The table collects calculated density, effective electron mass, band gap and mean nearest-neighbour distance for 11 crystals of space group R3m. The method was PBE, and the program VASP 6.6.1.

\begin{tabular}{lrrrr}
\hline
crystal & density (g/cm³) & electron mass (mₑ) & band gap (eV) & mean nearest-neighbour distance (Å) \\
\hline
Ga4As3P & 4.821 & 0.03 & 0.405 & 2.45 \\
Mg3HgTe4 & 4.642 & 0.09 & 0.673 & 2.83 \\
Ga4InN5 & 6.111 & 0.09 & 0.521 & 1.98 \\
Mg2ZnCdTe4 & 4.545 & 0.12 & 1.106 & 2.77 \\
AlGa3InP5 & 3.831 & 0.12 & 1.123 & 2.40 \\
Mg3Zn4Se5S2 & 3.936 & 0.15 & 1.454 & 2.47 \\
Mg2AsI & 3.138 & 0.16 & 0.723 & 2.63 \\
SrMgSO & 3.679 & 0.30 & 2.274 & 2.51 \\
Al2CS & 2.591 & 0.33 & 0.917 & 2.04 \\
NaLiBrCl & 2.738 & 0.39 & 4.489 & 2.74 \\
MgScGaO4 & 4.149 & 0.41 & 3.103 & 1.99 \\
\hline
\end{tabular}

Looking down the column for effective electron mass, we find the largest value for MgScGaO4 (0.41 mₑ) and the smallest for Ga4As3P (0.03 mₑ). As a rule, though not always, the crystals whose band gap is larger are also those whose effective electron mass is larger. An exception is Mg3Zn4Se5S2: its band gap is larger than that of Al2CS (1.454 eV against 0.917 eV), yet its effective electron mass is smaller (0.15 mₑ against 0.33 mₑ). AlGa3InP5 and Mg2AsI also run against the tendency. Although the band gap of AlGa3InP5 is larger (1.123 eV, compared with 0.723 eV for Mg2AsI), its effective electron mass is smaller, at 0.12 mₑ as opposed to 0.16 mₑ. Band gaps calculated with PBE are usually smaller than measured ones. These calculations cannot tell us whether every crystal listed can be made in practice, and several exist only on paper.